### Crystals that contain chromium: calculated maximum atomic spin moments

The following table reports calculated maximum atomic spin moments for 10 crystals that contain chromium, obtained with LDA in FLEUR. The geometries underlying these results were relaxed with PBEsol in a preceding step. The mean atomic mass is determined by the composition and is therefore not an outcome of the calculations.

```
crystal       structure  mean atomic mass (u)  max. spin moment of an atom (μB)
Nb2CrCN2           Imm2                 46.31                              1.53
CrPt3        Cu3Au type                159.31                              2.50
MnCrCoRh         P4/mmm                 67.19                              3.02
Cr4AlN3        P6_3/mmc                 34.62                              1.67
Hf4TiCrC2N4        Amm2                 74.49                              2.17
ZrCr2MoN4          P3m1                 43.40                              0.00
CrSb2              Pnn2                 98.51                              2.28
Cr2CoRh         Heusler                 66.46                              1.83
CrAgO2             C2/m                 47.97                              2.38
CrGe              P2_13                 62.31                              0.00
```

In general, the maximum atomic spin moment increases with the mean atomic mass, so that a higher mean atomic mass mostly goes along with a larger maximum atomic spin moment. This trend is not without exceptions. CrGe has a higher mean atomic mass than Cr4AlN3 (62.31 u against 34.62 u), yet its maximum atomic spin moment is smaller (0.00 μB against 1.67 μB).